Calculated change in volume per atom and distance to the site's neighbours of point defects in crystals that contain aluminium

The table below gives the change in volume per atom and distance to the site's neighbours of 12 point defects in crystals that contain aluminium. I calculated all values with SevenNet-l3i5 in SevenNet.

| crystal | crystal structure | defect | change in volume (%) | mean distance to neighbours (Å) |
|---|---|---|---|---|
| AlGaIn2O6 | P-6m2 | Zn-doped, cell of 30 atoms | -1.0 | 2.1688 |
| Al2GaInSb2As2 | Pm | 12.5% S, +1.2% biaxial strain in the (001) plane | -0.3 | 2.6417 |
| AlCu | WC type | Ge-doped, cell of 36 atoms | 0.4 | 2.6929 |
| Ti4NbAl2C3 | R3m | B-doped, cell of 40 atoms | 0.4 | 2.2192 |
| AlGa2N3 | P3m1 | C-doped, cell of 48 atoms | 0.5 | 1.9316 |
| CaAl2Si2 | P-3m1 | 8.33% Ga | 0.7 | 2.5653 |
| AlCo4SiO8 | F-43m | Zn-doped, cell of 28 atoms | 0.7 | 2.1185 |
| Al3Ga2SbAs4 | R3m | Mg-doped, cell of 30 atoms | 0.9 | 2.6570 |
| Ga3AlN4 | P3m1 | 12.5% C | 1.6 | 1.9964 |
| AlCuPt2 | P4/mmm | Pb-doped, cell of 32 atoms | 2.2 | 2.8336 |
| AlF3 | Cmcm | Sn-doped, cell of 24 atoms | 6.4 | 2.1315 |
| Al4Bi2O9 | Pbam | Cd-doped, cell of 30 atoms | 6.7 | 2.2505 |

Of the crystals in the table, Cd-doped Al4Bi2O9 has the largest change in volume per atom (6.7 %) and Zn-doped AlGaIn2O6 the smallest (-1.0 %). Across this set, the change in volume per atom gives no reliable indication of the distance to the site's neighbours.